The values below are calculated, not measured. They give the band gaps of 17 crystals that contain zinc, from LDA runs in GPAW 26.7.0. The crystal structures were relaxed beforehand with PBEsol. The mean atomic mass needs no calculation. The formula fixes it.

```
crystal              mean atomic mass (u)  band gap (eV)
Mg2Zn2SeS3 (Amm2)                   44.32            2.0
Ba2ZnMoO6 (Fm-3m)                   53.20            2.2
CaZn2 (Imma)                        56.95            0.0
Mg3Zn2GeO6 (P1)                     31.02            1.4
ZnGeN2 (R-3m)                       41.51            0.7
Zn3Ge3B2C2 (P-6m2)                  45.97            0.0
MgZnCd2Te2S2 (P1)                   79.23            1.1
Mg5ZnO6 (Cmmm)                      23.57            2.8
TiZn (CsCl type)                    56.62            0.0
ZnHgAsBr (R3m)                     105.20            0.0
MgZnO2 (P-3m1)                      30.42            1.9
MgZnHg6Te6SeS (R3m)                135.62            0.0
ZnBeS2 (R3m)                        34.63            2.6
CaZnC2O6 (R-3)                      22.55            3.9
Zn6Te4SeS (C2)                      84.48            1.0
ZnCdTe2 (P3m1)                     108.25            0.6
Mg5ZnO6 (C2/m)                      23.57            3.6
```

The mean band gap is 2.6 eV for the 6 crystals that contain oxygen, and 0.7 eV for the rest. The table shows a trend. When the band gap is larger, the mean atomic mass is mostly lower. Zn3Ge3B2C2 and Zn6Te4SeS are a counterexample. With 1.0 eV against 0.0 eV, Zn6Te4SeS has the larger band gap. But its mean atomic mass is higher: 84.48 u, against 45.97 u for Zn3Ge3B2C2.